### Minimum optical phonon frequency, mean nearest-neighbour distance and formation energy of crystals that contain tantalum

Listed below are 9 crystals that contain tantalum with their minimum optical phonon frequency, mean nearest-neighbour distance and formation energy, each worked out in MACE with MACE-MPA-0.

| crystal | structure | min. optical phonon at Γ (cm⁻¹) | mean nearest-neighbour distance (Å) | formation energy (eV/atom) |
|---|---|---|---|---|
| Sr2HfTaO6 | P4/mcc | -52.72 | 2.170 | -3.2673 |
| Sc2TaNbO8 | C2 | 110.73 | 1.953 | -3.2229 |
| ScTaAl2O7 | Cmmm | -313.56 | 1.936 | -2.8820 |
| Ba4TaGaO8 | C2/m | 70.23 | 2.225 | -2.8217 |
| TaAlN2 | P-6 | -120.98 | 2.077 | -0.7472 |
| TaNb3P4 | Pm | 61.02 | 2.438 | -0.4514 |
| TaZn2Ru | Heusler | 53.79 | 2.675 | 0.1007 |
| TaAu7 | Im-3m | -61.01 | 2.870 | 0.1868 |
| TaSi2SnC2 | Imm2 | 53.42 | 2.054 | 0.2554 |

Looking down the minimum optical phonon frequency column, the largest value belongs to Sc2TaNbO8 (110.73 cm⁻¹) and the smallest to ScTaAl2O7 (-313.56 cm⁻¹). In this table, the mean nearest-neighbour distance and the minimum optical phonon frequency show no clear relation to each other.

Negative values in the phonon table are how imaginary frequencies are written here. When one appears, the structure is not stable in the form shown.